# The lattice parameter a, bulk modulus, density and Poisson's ratio of crystals of space group P3_121

The table lists the lattice parameter a, bulk modulus, density and Poisson's ratio of 8 crystals of space group P3_121. All values were calculated with MACE-MPA-0 in MACE.

```
crystal	a (Å)	bulk modulus (GPa)	density (g/cm³)	Poisson's ratio
SiO2	5.018	34.9	2.487	0.07
GeO2	5.109	41.2	4.031	0.24
CdTe	4.565	42.0	6.194	0.32
InNO4	4.486	102.6	5.045	0.29
CaLi2SiO4	5.027	81.4	2.720	0.23
GaSbO4	5.259	24.8	4.392	0.29
HgO	3.765	27.9	9.952	0.29
NiPO4	5.104	25.9	2.973	0.23
```

Of all crystals in the table, CdTe has the highest Poisson's ratio, at 0.32. The lowest Poisson's ratio belongs to SiO2, at 0.07. Crystals with a higher density mostly have a higher Poisson's ratio as well. There are exceptions. The tendency fails for HgO and CdTe. Of the two, HgO has the higher density, with 9.952 g/cm³ against 6.194 g/cm³. But the Poisson's ratio of HgO is lower: 0.29 against 0.32.